### Results for crystals of space group P6/mmm that contain phosphorus: density and volume per atom

This table holds calculated density and volume per atom for 10 crystals of space group P6/mmm that contain phosphorus. The calculations used PBE and were run in VASP. The mean atomic mass is fixed by the formula of each crystal, so it is not an output of the calculations.

```
crystal  density (g/cm³)  mean atomic mass (u)  volume per atom (Å³)
Al4B3P             2.519                  21.4                 14.12
Al3BP4             3.058                  27.0                 14.64
Si2P               3.053                  29.0                 15.80
Sc2BP3             3.262                  32.3                 16.43
Nb2P3              4.821                  55.7                 19.20
Al5P2              2.405                  28.1                 19.42
ScSb2P3            4.873                  63.6                 21.66
ZrNbP2             4.587                  61.5                 22.27
Rb3TaP2            4.971                  83.2                 27.80
GeSnP6             2.155                  47.1                 36.33
```

The mean atomic mass and the volume per atom tend to move together in this set: crystals with a higher mean atomic mass usually have a larger volume per atom. The tendency does not hold for ScSb2P3 and GeSnP6. With 63.6 u against 47.1 u, ScSb2P3 has the higher mean atomic mass, but its volume per atom, 21.66 Å³, is smaller than that of GeSnP6, 36.33 Å³.

At the top of the volume per atom range is GeSnP6 with 36.33 Å³, and at the bottom is Al4B3P with 14.12 Å³. For the crystals that contain boron, 3 in all, the mean volume per atom comes to 15.06 Å³, against 23.21 Å³ for the remaining ones.